### Maximum shift of a host atom and outward shift of the neighbours of point defects in crystals that contain ruthenium

For 10 point defects in crystals that contain ruthenium I give here the maximum shift of a host atom and outward shift of the neighbours. The values come from my own calculations with MACE-MPA-0, run in MACE.

```
crystal     crystal structure                                                                         defect  max. shift of a host atom (Å)  mean outward shift of neighbours (Å)
ZrRu                CsCl type                                                   Ru vacancy, cell of 31 atoms                           0.04                                 -0.04
Al4CuIrRu2               Pmmm                           Al vacancy (next to 4 Cu and 4 Ru), cell of 31 atoms                           0.15                                 -0.09
Zr2RuC               P6_3/mmc                                                    C vacancy, cell of 31 atoms                           0.06                                  0.06
RuMo                  WC type  Ru-on-Mo antisite, +1.6% biaxial strain in the (0001) plane, cell of 36 atoms                           0.03                                 -0.03
Ru4SiPb3                   R3                                            Pb-on-Si antisite, cell of 32 atoms                           0.32                                  0.29
Al2RuB6                  R-3m                                                    B vacancy, cell of 35 atoms                           0.67                                  0.08
FeRu2Sn               Heusler                                            Fe-on-Sn antisite, cell of 32 atoms                           0.09                                 -0.09
Al2NiRu                P4/mmm                                            Ni-on-Al antisite, cell of 32 atoms                           0.08                                 -0.01
TiRuTe           half-Heusler                                            Ru-on-Te antisite, cell of 24 atoms                           0.06                                 -0.05
RuGe                CsCl type                                                   Ru vacancy, cell of 31 atoms                           0.04                                 -0.04
```

I find no clear connection between outward shift of the neighbours and maximum shift of a host atom among these crystals.